Calculated Poisson's ratio, volume per atom and Debye temperature of crystals that contain germanium

Calculated values of the Poisson's ratio, volume per atom and Debye temperature are given below for 7 crystals that contain germanium. They were obtained with PET-OMat-S, using UPET.

```
crystal,Poisson's ratio,volume per atom (Å³),elastic Debye temperature (K)
Ni2Ge3 (P-3m1),0.4330,15.00,199
Zn2AuIrGe2 (R3m),0.4166,18.50,166
IrMoSiGe (Pmm2),0.3692,14.30,319
NiPdSiGe (Pmn2_1),0.3368,14.41,350
V2GeSnH2 (Pmm2),0.2553,11.70,471
SiGe (wurtzite),0.2077,21.95,434
V2Si3Ge (C2),0.1997,13.31,661
```

The Debye temperature and the Poisson's ratio are broadly related in the opposite sense, a higher Debye temperature usually going with a lower Poisson's ratio. An exception is provided by Ni2Ge3 and Zn2AuIrGe2. The Debye temperature is higher for Ni2Ge3, at 199 K compared with 166 K, yet the Poisson's ratio of Ni2Ge3 is higher, at 0.4330 compared with 0.4166. Among the crystals listed, Ni2Ge3 has the highest Poisson's ratio, at 0.4330, whereas the lowest Poisson's ratio, 0.1997, belongs to V2Si3Ge.

The calculations do not establish that every one of these crystals can be made, and a number of them exist only on paper.